Refractive index, Debye temperature and longitudinal speed of sound of crystals that contain carbon

For 12 crystals that contain carbon, the refractive index, Debye temperature and longitudinal speed of sound were calculated with VASP 6.6.1 at the PBE level and are given in the table.

| crystal | long-wavelength refractive index | elastic Debye temperature (K) | longitudinal speed of sound (km/s) |
|---|---|---|---|
| BaTeCNCl (P2_1/m) | 1.96 | 160 | 2.6 |
| LiGaC (P6_3/mmc) | 3.35 | 466 | 5.8 |
| Ca2SiCO6 (R32) | 1.69 | 469 | 6.4 |
| Si2CO6 (C2) | 1.66 | 715 | 7.7 |
| GeC (zinc blende) | 2.84 | 720 | 8.0 |
| SiGe3C4 (P-43m) | 2.80 | 790 | 8.7 |
| Si3SnC4 (P-43m) | 2.82 | 831 | 9.3 |
| Si3GeC4 (P-43m) | 2.71 | 990 | 10.6 |
| Si7GeC8 (P3m1) | 2.69 | 1061 | 11.3 |
| SiGeC6 (P-4m2) | 2.71 | 1212 | 11.7 |
| SiC (P3m1) | 2.66 | 1145 | 12.1 |
| GeC7 (P-43m) | 2.59 | 1404 | 12.8 |

- There is a tendency for the Debye temperature to be higher in crystals whose longitudinal speed of sound is higher.
- This does not hold for SiC and SiGeC6: SiC has the higher longitudinal speed of sound of the two, 12.1 km/s compared with 11.7 km/s, while its Debye temperature of 1145 K is lower than the 1212 K of SiGeC6.
- For the 6 crystals that contain germanium, the mean Debye temperature is 1030 K. The rest have a mean of 631 K.
- Of all crystals in the table, GeC7 has the highest Debye temperature, at 1404 K. BaTeCNCl has the lowest, at 160 K.